### Crystals that contain iridium: density, volume per atom and density of states near the Fermi level

What follows is a table of density, volume per atom and density of states near the Fermi level for 11 crystals that contain iridium, computed with r2SCAN in the unnamed plane-wave code. The mean atomic mass is not a result of the calculations. It follows directly from the formula.

| crystal | structure | density (g/cm³) | volume per atom (Å³) | DOS within 0.2 eV of the Fermi level (states/eV per atom) | mean atomic mass (u) |
|---|---|---|---|---|---|
| LaIrSi3 | I4mm | 7.604 | 18.1 | 0.30 | 83 |
| LaIr5 | P6/mmm | 17.109 | 17.8 | 1.23 | 183 |
| CaIr2 | cubic Laves | 13.225 | 17.8 | 0.89 | 142 |
| Zr3Al3PdIr2 | P-62m | 8.964 | 17.4 | 0.42 | 94 |
| IrMo3 | P-6m2 | 12.981 | 15.4 | 0.93 | 120 |
| AgIrSi2 | Pmn2_1 | 9.636 | 15.3 | 0.33 | 89 |
| Ti3Ir3SiGe2 | P3 | 10.968 | 15.0 | 0.56 | 99 |
| Al3Ir5 | Cmmm | 15.612 | 13.9 | 0.65 | 130 |
| Mn2Ni3Ir3 | P4mm | 14.200 | 12.6 | 0.71 | 108 |
| Cu6RhIr | P-6m2 | 11.518 | 12.2 | 0.83 | 85 |
| VIrO4 | Cmmm | 8.299 | 10.2 | 0.51 | 51 |

As a rough guide, the crystals whose density of states near the Fermi level is higher are mostly also the ones whose density is higher. An example that does not fit is IrMo3, whose density of states near the Fermi level of 0.93 states/eV per atom is higher than the 0.65 states/eV per atom of Al3Ir5, while its density, at 12.981 g/cm³, is lower than the 15.612 g/cm³ of Al3Ir5. Among the 3 crystals that contain silicon, the density of states near the Fermi level averages 0.40 states/eV per atom, while the other crystals average 0.77 states/eV per atom.